### Crystals of two elements and their calculated cohesive energies

The following table presents calculated values of the cohesive energies for 8 crystals of two elements. The calculations were performed in VASP 6.6.1 with r2SCAN. Prior to these calculations, the crystal structures were relaxed with r2SCAN+D3(BJ). Unlike the other columns, the mean atomic mass is not calculated but is determined by the formula alone.

| crystal | structure | mean atomic mass (u) | cohesive energy (eV/atom) |
|---|---|---|---|
| InSe | R3m | 97 | 3.142 |
| InS | R3m | 73 | 3.378 |
| SiSe2 | CdI2 type | 62 | 3.618 |
| GeS2 | P4_2/nmc | 46 | 3.613 |
| GeO2 | CdI2 type | 35 | 4.796 |
| SiS2 | P4_2/nmc | 31 | 4.207 |
| CS2 | rutile | 25 | 4.205 |
| CO2 | rutile | 15 | 5.756 |

In most cases, a higher mean atomic mass is accompanied by a lower cohesive energy. The tendency does not hold for GeO2 and CS2. The mean atomic mass is 35 u for GeO2 and 25 u for CS2, but the cohesive energy of GeO2, 4.796 eV/atom, is higher than the 4.205 eV/atom of CS2. Of the crystals in the table, CO2 has the highest cohesive energy (5.756 eV/atom) and InSe the lowest (3.142 eV/atom).